Below are 12 crystals that contain magnesium with their mean nearest-neighbour distance, maximum zone-centre phonon frequency without LO shift and electronic permittivity, each calculated with PBEsol using the unnamed code.

\begin{tabular}{lrrrr}
\hline
crystal & structure & mean nearest-neighbour distance (Å) & max. phonon at Γ, no LO shift (cm⁻¹) & electronic relative permittivity \\
\hline
MgO2 & Pa-3 & 1.68 & 904.00 & 3.1 \\
MgTiO3 & P4mm & 1.87 & 809.29 & 4.2 \\
Mg2TiGeO6 & C2/m & 1.95 & 708.53 & 4.9 \\
MgGeO3 & R-3 & 1.90 & 685.01 & 3.7 \\
Mg4ClF7 & Pm & 2.04 & 521.44 & 2.0 \\
MgSe & NiAs type & 2.73 & 368.22 & 6.8 \\
MgZn5Se2S4 & P3m1 & 2.34 & 367.69 & 6.1 \\
Mg2TeS & P3m1 & 2.55 & 362.31 & 5.1 \\
Mg4CdSe4S & Imm2 & 2.54 & 341.32 & 5.0 \\
CsMgF3 & cubic perovskite & 2.26 & 305.18 & 2.5 \\
CaMg3Se4 & Cm & 2.59 & 299.36 & 4.6 \\
Mg2PbTe2Se & Cm & 2.73 & 282.12 & 7.4 \\
\hline
\end{tabular}

In most pairs of crystals, the one with the larger mean nearest-neighbour distance also has the higher electronic permittivity. Against the trend, the electronic permittivity of Mg4ClF7 is lower than that of MgTiO3, 2.0 against 4.2, although its mean nearest-neighbour distance is larger, 2.04 Å against 1.87 Å. Whether all of these crystals can be made does not follow from such calculations. Some exist only on paper.